Point defects in crystals that contain selenium and their change in volume per atom, density of states near the Fermi level and distance to the site's neighbours

We ran PBEsol calculations in VASP on 8 point defects in crystals that contain selenium, and what you see in the table are the resulting change in volume per atom, density of states near the Fermi level and distance to the site's neighbours.

| crystal | crystal structure | defect | change in volume (%) | DOS within 0.4 eV of the Fermi level (states/eV per atom) | mean distance to neighbours (Å) |
|---|---|---|---|---|---|
| FeSe3C | R-3c | B-doped, cell of 30 atoms | -0.019 | 0.6 | 1.93 |
| ZnCuSe2 | R3m | 25% P | -3.692 | 0.5 | 2.30 |
| TlCu2Se2 | I4/mmm | 25% S | -2.171 | 0.5 | 2.31 |
| PtTeSe | P2_1/m | 12.5% P | -1.948 | 0.3 | 2.42 |
| Li2Mg3As2Se | P4/mmm | P-doped, cell of 32 atoms | 0.034 | 0.3 | 2.55 |
| KCu4Se3 | P4/mmm | Hf-doped, cell of 32 atoms | -6.374 | 0.2 | 2.99 |
| Cd2SnTeSe2 | P3m1 | As-doped, cell of 24 atoms | -0.930 | 0.2 | 2.83 |
| ZnSnSeC | I2_12_12_1 | 12.5% As | -0.300 | 0.2 | 2.56 |

For change in volume per atom, the two ends are P-doped Li2Mg3As2Se at 0.034 % and Hf-doped KCu4Se3 at -6.374 %. Distance to the site's neighbours and change in volume per atom don't seem to be connected in any clear way for these crystals. Averaged over the 3 crystals that contain copper, the change in volume per atom is -4.079 %, while the others come to -0.633 %.